Exercise: density and volume per atom of crystals of space group I-42m

Below are 7 crystals of space group I-42m. Their density and volume per atom were computed at the PBE level with VASP. One column is not a calculated result. The mean atomic mass follows from the formula of each crystal.

```
crystal       mean atomic mass (u)  density (g/cm³)  volume per atom (Å³)
KAg2AsO4                      49.2            5.054                  16.2
Zr2HfGeO8                     46.8            6.976                  11.1
CdCu2SnS4                     60.8            4.621                  21.9
Cu2GeO4                       37.7            5.080                  12.3
CsRbHf2Cu2N4                  75.8            6.485                  19.4
CdCu2SnTe4                   108.6            5.779                  31.2
CdCu2SnSe4                    84.3            5.498                  25.4
```

The highest density in the table belongs to Zr2HfGeO8, at 6.976 g/cm³. The lowest belongs to CdCu2SnS4, at 4.621 g/cm³. Sorting by the density does not put the volume per atom in any clear order. The two quantities appear unrelated here. The density follows from two numbers. One is the mean atomic mass in u. The other is the volume per atom in Å³. Their ratio, times 1.6605, gives the density in g/cm³. Take CdCu2SnS4 4.621 g/cm³, CdCu2SnSe4 5.498 g/cm³, CdCu2SnTe4 5.779 g/cm³. From one member to the next, a single element is replaced by the one below it in its group. Each step increases the density. PBE usually gives volumes slightly larger than measured. The densities are therefore slightly too low. Not every crystal in this list may be possible to make. Calculations of this kind do not answer that question. Some exist only on paper.